# Crystals of three elements, with computed mean nearest-neighbour distance and density

The table below lists the mean nearest-neighbour distance and density of 14 crystals of three elements, as calculated with MACE-MPA-0 in MACE.

```
crystal	mean nearest-neighbour distance (Å)	density (g/cm³)
ZrHf2O6 (C222)	1.956	3.941
ScAlO3 (Pnma)	1.941	4.174
Sc2AlAs3 (P-6m2)	2.714	4.659
HfSi3O8 (Pmmm)	1.813	5.865
Cr3SnP (P-42_1m)	2.337	6.598
EuCo2Si2 (I4/mmm)	2.448	6.919
FeCoB2 (Pmc2_1)	1.960	7.321
Nb2AsP (Pc)	2.531	7.345
MoSbP (Cmc2_1)	2.483	7.769
LiPtSi (half-Heusler)	2.476	8.173
InCu4Ag (P-6m2)	2.571	8.871
InCuAg2 (P3m1)	2.777	8.955
ScZrHg6 (P-6m2)	3.044	12.603
TaFeBi (half-Heusler)	2.594	13.772
```

Crystals with a larger mean nearest-neighbour distance are generally found to have a higher density as well, although the trend is not followed in every case. If Sc2AlAs3 is compared with LiPtSi, the tendency is seen to be reversed. The mean nearest-neighbour distance of Sc2AlAs3 (2.714 Å) is larger than that of LiPtSi (2.476 Å), whereas its density (4.659 g/cm³) is lower than that of LiPtSi (8.173 g/cm³). The highest density in the table is found for TaFeBi, at 13.772 g/cm³, and the lowest density for ZrHf2O6, at 3.941 g/cm³. The table may be divided into the 3 crystals that contain oxygen and the others. The mean density is 4.660 g/cm³ in the first group and 8.453 g/cm³ in the second.